Films with (10-10) faces: ionisation energy, electron affinity and minimum direct gap

Calculated ionisation energy, electron affinity and minimum direct gap (method LDA, code PySCF 2.15.1) are tabulated for 8 films with (10-10) faces. Structure relaxation was done separately, with PBEsol, before these calculations.

| crystal | crystal structure | film | ionisation energy (eV) | electron affinity (eV) | minimum direct gap (eV) |
|---|---|---|---|---|---|
| Sn3Te2S(10-10) | P-3m1 | 7.5 Å | 5.1 | 4.7 | 0.56 |
| Sn3Se2S(10-10) | P-3m1 | 10.8 Å | 4.8 | 4.6 | 0.23 |
| GaN(10-10) | wurtzite | 11.0 Å | 6.1 | 4.4 | 1.63 |
| AlSb(10-10) | wurtzite | 11.3 Å | 5.1 | 4.0 | 1.06 |
| CdTe(10-10) | wurtzite | 11.9 Å | 5.1 | 3.9 | 1.25 |
| ZnSe(10-10) | wurtzite | 3.4 Å | 5.8 | 3.5 | 2.31 |
| LiBr(10-10) | wurtzite | 14.3 Å | 7.5 | 2.8 | 4.63 |
| Ca2HN(10-10) | P-3m1 | 9.0 Å | 2.7 | 1.4 | 1.36 |

A larger electron affinity mostly goes with a smaller minimum direct gap. GaN(10-10) and CdTe(10-10) do not follow this: GaN(10-10) has the larger electron affinity (4.4 eV against 3.9 eV), but its minimum direct gap is larger (1.63 eV against 1.25 eV). Sn3Te2S(10-10) has the largest electron affinity in the table (4.7 eV), and Ca2HN(10-10) has the smallest electron affinity (1.4 eV).